**Comparison of mean nearest-neighbour distance and band gap across crystals of space group Pn-3m**

The table below lists the mean nearest-neighbour distance and band gap of 8 crystals of space group Pn-3m, as calculated with r2SCAN in VASP.

\begin{tabular}{lrr}
\hline
crystal & mean nearest-neighbour distance (Å) & band gap (eV) \\
\hline
Cu3As2 & 2.405 & 0.00 \\
Cu2O3 & 2.011 & 0.00 \\
Ni2Si3Ge & 2.367 & 0.00 \\
In2Se & 2.926 & 0.00 \\
Ag2O & 2.059 & 0.24 \\
Au2O & 2.049 & 0.25 \\
Cu2O & 1.843 & 0.77 \\
GeC2N4 & 1.283 & 5.04 \\
\hline
\end{tabular}

On the whole, a larger mean nearest-neighbour distance is accompanied by a smaller band gap, though some exceptions occur. An exception to this is found in Ag2O and Cu2O3. The mean nearest-neighbour distance of Ag2O is larger (2.059 Å against 2.011 Å), yet its band gap is larger, at 0.24 eV compared with 0.00 eV. For Cu2O 0.77 eV, Ag2O 0.24 eV, Au2O 0.25 eV, the band gap does not change in one direction as the varied element moves down its group.